I calculated the minimum optical phonon frequency, elastic constant C12 and Poisson's ratio of 12 crystals of two elements with MACE-MPA-0, using MACE, and the values are collected in the table below.

```
crystal     structure  min. optical phonon at Γ (cm⁻¹)  C12 (GPa)  Poisson's ratio
Al3Mo          I4/mmm                            181.7      187.9           0.2713
TiC          P6_3/mmc                            270.2      173.8           0.2722
TiMo2     cubic Laves                            119.7      171.6           0.3440
Ni7Pd           Fm-3m                            114.9      169.7           0.3062
Ir2P     antifluorite                            183.9      149.1           0.3172
ZrS           WC type                            282.1      134.1           0.2885
CoPt           P4/mmm                            146.9      111.0           0.2963
Al3Pt      Cu3Au type                             84.2      109.0           0.4129
Zr4N3             R3m                             74.0      106.6           0.3275
FeSi            P2_13                            181.1       98.2           0.2214
Mg2Pb    antifluorite                            158.9       25.1           0.3119
Ga4C             R-3m                             20.1       25.1           0.3193
```

Of all the crystals here, Al3Pt has the highest Poisson's ratio, 0.4129, and FeSi the lowest Poisson's ratio, 0.2214. As far as I can see, Poisson's ratio tends to drop as minimum optical phonon frequency rises in this set. I'd point out Ir2P and CoPt as a counterexample. Ir2P has a minimum optical phonon frequency of 183.9 cm⁻¹ and CoPt one of 146.9 cm⁻¹, while their Poisson's ratios are 0.3172 and 0.2963, so the Poisson's ratio of Ir2P is higher. Take Ir2P and FeSi: the minimum optical phonon frequency hardly differs (183.9 cm⁻¹ against 181.1 cm⁻¹), while the Poisson's ratio goes from 0.3172 to 0.2214.